# Calculated mean nearest-neighbour distance and surface energy for films with (101) faces

Entries: 16 films with (101) faces. Columns: mean nearest-neighbour distance and surface energy, as calculated with SevenNet-l3i5 in SevenNet.

```
crystal,crystal structure,film,mean nearest-neighbour distance (Å),surface energy (J/m²)
CuO(101),P4_2/mmc,10.3 Å,1.891,0.60
Cr3B2(101),P4/mbm,6.3 Å,1.970,4.35
Ti2N(101),rutile,7.7 Å,2.039,1.75
SnO2(101),rutile,8.0 Å,2.054,1.42
Ca3Cu2Cl2O4(101),I4/mmm,7.6 Å,2.217,0.71
Ba3In2O6(101),I4/mmm,12.4 Å,2.275,0.58
W2B(101),I4/mcm,9.1 Å,2.326,3.71
Bi2TeO2(101),I4/mmm,3.8 Å,2.368,0.31
Bi2SeO2(101),I4/mmm,11.1 Å,2.387,0.39
Sc2Co(101),I4/mcm,6.3 Å,2.485,0.84
LaRu2Si2(101),I4/mmm,7.8 Å,2.503,1.90
In2Ni(101),I4/mcm,10.5 Å,2.640,0.55
Na4SeS(101),P4/mmm,7.7 Å,2.874,0.19
InTe(101),I4/mcm,8.3 Å,2.923,0.27
NaMgSb(101),P4/nmm,11.8 Å,2.976,0.50
NaBi(101),P4/mmm,11.3 Å,3.262,0.21
```

In most cases a larger mean nearest-neighbour distance comes with a lower surface energy. The comparison between W2B(101) and CuO(101) breaks the pattern. The mean nearest-neighbour distance is 2.326 Å for W2B(101) and 1.891 Å for CuO(101), but the surface energy of W2B(101), 3.71 J/m², is higher than the 0.60 J/m² found for CuO(101). LaRu2Si2(101) against Ba3In2O6(101) breaks the tendency too. The mean nearest-neighbour distance of LaRu2Si2(101) is larger (2.503 Å vs. 2.275 Å), but its surface energy, 1.90 J/m², is higher than the 0.58 J/m² of Ba3In2O6(101).